Crystals of space group Pm that contain germanium and their calculated lattice parameter b and mean nearest-neighbour distance

For 13 crystals of space group Pm that contain germanium, the lattice parameter b and mean nearest-neighbour distance given below were obtained from WC calculations performed with SIESTA 5.4.2.

| crystal | b (Å) | mean nearest-neighbour distance (Å) |
|---|---|---|
| GeSn2C | 3.3782 | 2.1989 |
| Co2Ni2Si3Ge | 3.1730 | 2.2799 |
| Ni2Pd2Si3Ge | 3.4085 | 2.3601 |
| NiPtSiGe | 3.5313 | 2.3705 |
| Pt2Ru2Si3Ge | 3.1797 | 2.4328 |
| Pd2Pt2Si3Ge | 3.5559 | 2.4449 |
| Pt4Si3Ge | 3.6287 | 2.4474 |
| NiPdPt2Ge4 | 3.6303 | 2.4535 |
| Pd4SiGe3 | 3.4624 | 2.4936 |
| HfTi3Si3Ge | 3.6850 | 2.5228 |
| SiGeSn2 | 4.2883 | 2.5453 |
| Zr3HfSi3Ge | 3.7976 | 2.6123 |
| GeSn2Pb | 4.5504 | 2.7191 |

The data suggest that the lattice parameter b is generally larger in crystals whose mean nearest-neighbour distance is larger. One departure from the trend involves Pt2Ru2Si3Ge and Ni2Pd2Si3Ge: Pt2Ru2Si3Ge has the larger mean nearest-neighbour distance of the two (2.4328 Å versus 2.3601 Å) but the smaller lattice parameter b (3.1797 Å versus 3.4085 Å). The largest lattice parameter b in the table is that of GeSn2Pb, at 4.5504 Å, whereas Co2Ni2Si3Ge, at 3.1730 Å, has the smallest.